## Calculated mean nearest-neighbour distance and formation energy of crystals of space group R-3 that contain oxygen

For this report I calculated the mean nearest-neighbour distance and formation energy of 13 crystals of space group R-3 that contain oxygen with r2SCAN, using VASP, and the results are collected in the table.

<table>
<tr><th>crystal</th><th>mean nearest-neighbour distance (Å)</th><th>formation energy (eV/atom)</th></tr>
<tr><td>LiSbO3</td><td>1.993</td><td>-1.9004</td></tr>
<tr><td>ZnCdC2O6</td><td>1.474</td><td>-1.5637</td></tr>
<tr><td>LaNbSn2O6</td><td>2.101</td><td>-2.4442</td></tr>
<tr><td>MnSnO3</td><td>2.063</td><td>-1.9171</td></tr>
<tr><td>LaMnO3</td><td>2.024</td><td>-3.0277</td></tr>
<tr><td>La2AlInO6</td><td>2.033</td><td>-3.2217</td></tr>
<tr><td>AgSbO3</td><td>2.071</td><td>-1.1941</td></tr>
<tr><td>Sc2AlRuO6</td><td>1.947</td><td>-2.9130</td></tr>
<tr><td>LiAlC2O6</td><td>1.437</td><td>-2.1375</td></tr>
<tr><td>Li2MoGeO6</td><td>1.904</td><td>-2.1161</td></tr>
<tr><td>LaSn2BiO6</td><td>2.177</td><td>-1.7378</td></tr>
<tr><td>AlInO3</td><td>1.935</td><td>-2.5651</td></tr>
<tr><td>La4Zr2SiO12</td><td>2.037</td><td>-3.6557</td></tr>
</table>

The formation energy ranges from -3.6557 eV/atom for La4Zr2SiO12 to -1.1941 eV/atom for AgSbO3. The formation energy and the mean nearest-neighbour distance do not seem to be related in any clear way here. If I only take the 5 crystals that contain lanthanum, the mean formation energy is -2.8174 eV/atom. The other crystals give a mean of -2.0384 eV/atom. LiAlC2O6 and Li2MoGeO6 have nearly the same formation energy (-2.1375 eV/atom and -2.1161 eV/atom), but their mean nearest-neighbour distances are clearly different, at 1.437 Å and 1.904 Å.